### Calculated mean nearest-neighbour distances of crystals of three elements

The calculations cover 8 crystals of three elements. They were run with PBE in the unnamed plane-wave code. The table collects the resulting mean nearest-neighbour distances. The mean atomic mass follows from the formula, not from the calculations.

| crystal | mean nearest-neighbour distance (Å) | mean atomic mass (u) |
|---|---|---|
| Al5BP6 (P31m) | 2.22 | 27.6 |
| La4Ti3O12 (R-3) | 2.03 | 46.9 |
| Hf5N5O2 (C2/m) | 2.18 | 82.9 |
| AlAgTe2 (I-42d) | 2.70 | 97.5 |
| Al4Pt2Ir (Cm) | 2.51 | 98.6 |
| CaGePb (half-Heusler) | 3.11 | 106.6 |
| TmLuIn2 (Heusler) | 3.25 | 143.4 |
| GaInBi2 (R3m) | 2.84 | 150.6 |

Of all crystals in the table, TmLuIn2 has the largest mean nearest-neighbour distance, at 3.25 Å. The smallest mean nearest-neighbour distance belongs to La4Ti3O12, at 2.03 Å. A higher mean atomic mass usually means a larger mean nearest-neighbour distance in this table. The link is a tendency, not an exact one. One exception is La4Ti3O12 against Al5BP6. La4Ti3O12 has the higher mean atomic mass (46.9 u against 27.6 u). Yet its mean nearest-neighbour distance is smaller: 2.03 Å against 2.22 Å.